### Crystals with the cubic perovskite structure that contain sulfur: density and lattice parameter a

The table below lists the density and lattice parameter a of 8 crystals with the cubic perovskite structure that contain sulfur, calculated with r2SCAN in VASP 6.6.1. The column for the mean atomic mass is taken from the formula rather than from the calculations.

```
crystal  density (g/cm³)  mean atomic mass (u)  a (Å)
HfPbS3               6.6                  96.4   4.94
VPbS3                5.8                  70.9   4.65
TiPbS3               5.4                  70.2   4.76
CsNbS3               4.5                  64.4   4.93
KTaS3                4.6                  63.2   4.84
SrSnS3               4.0                  60.5   5.00
LaAlS3               4.3                  52.4   4.66
KNbS3                3.3                  45.6   4.85
```

No clear link between the lattice parameter a and the density shows up in these results. Take VPbS3 and LaAlS3: their lattice parameter a hardly differs (4.65 Å versus 4.66 Å), yet their density is 5.8 g/cm³ and 4.3 g/cm³. Of all the crystals listed, SrSnS3 comes out with the largest lattice parameter a (5.00 Å), while VPbS3 has the smallest (4.65 Å).